# Density of states near the Fermi level and distance to the site's neighbours of point defects in crystals that contain sulfur from calculation

Covered here: 7 point defects in crystals that contain sulfur, each with its density of states near the Fermi level and distance to the site's neighbours as calculated by HSE06 in the unnamed code.

| crystal | crystal structure | defect | DOS within 0.4 eV of the Fermi level (states/eV per atom) | mean distance to neighbours (Å) |
|---|---|---|---|---|
| Cu2GeS3 | Imm2 | Zn-doped, cell of 30 atoms | 0.091 | 2.3558 |
| Nb3S4 | P6_3/m | N-doped, cell of 28 atoms | 0.317 | 2.3731 |
| TiS | WC type | V-doped, cell of 36 atoms | 0.170 | 2.4288 |
| Ir3S8 | R-3 | Cl-doped, cell of 33 atoms | 0.025 | 2.4804 |
| NbS | WC type | 3.7% Se | 0.501 | 2.5746 |
| CuAsS | Pnma | Sn-doped, cell of 48 atoms | 0.111 | 2.5932 |
| Cu3AsS4 | I-42m | Br-doped, cell of 32 atoms | 0.124 | 2.6096 |

No clear relation between distance to the site's neighbours and density of states near the Fermi level appears in this table. At 2.6096 Å, the distance to the site's neighbours of Br-doped Cu3AsS4 is the largest listed. Zn-doped Cu2GeS3 sits at the other end with 2.3558 Å.